Below are electron affinity, ionisation energy and band gap for 9 single layers that contain selenium. The values come from PBEsol calculations run in VASP.

```
crystal	electron affinity (eV)	ionisation energy (eV)	band gap (eV)
BiSb3Te4SeS	4.379	5.01	0.628
W2MoTe2Se2S2	3.588	5.11	1.517
Pt3Te2Se4	4.240	5.33	1.086
ZrPt3Se8	4.916	5.38	0.462
ZrHfSe3S	5.260	5.62	0.358
As4SeS5	3.797	5.62	1.827
Zr2Hf4Se7S5	5.178	5.78	0.600
Bi2TeSeS	4.926	5.91	0.984
Y2Se3	4.725	6.67	1.943
```

ZrHfSe3S has the largest electron affinity in the table, 5.260 eV. W2MoTe2Se2S2 has the smallest, 3.588 eV. The table shows a tendency: a larger band gap goes mostly with a smaller electron affinity.

Against the trend, Y2Se3 has a larger band gap than W2MoTe2Se2S2, 1.943 eV against 1.517 eV, and an electron affinity that is larger, 4.725 eV against 3.588 eV. Averaged over the 3 crystals that contain zirconium, the electron affinity comes to 5.118 eV. Over the others it comes to 4.276 eV.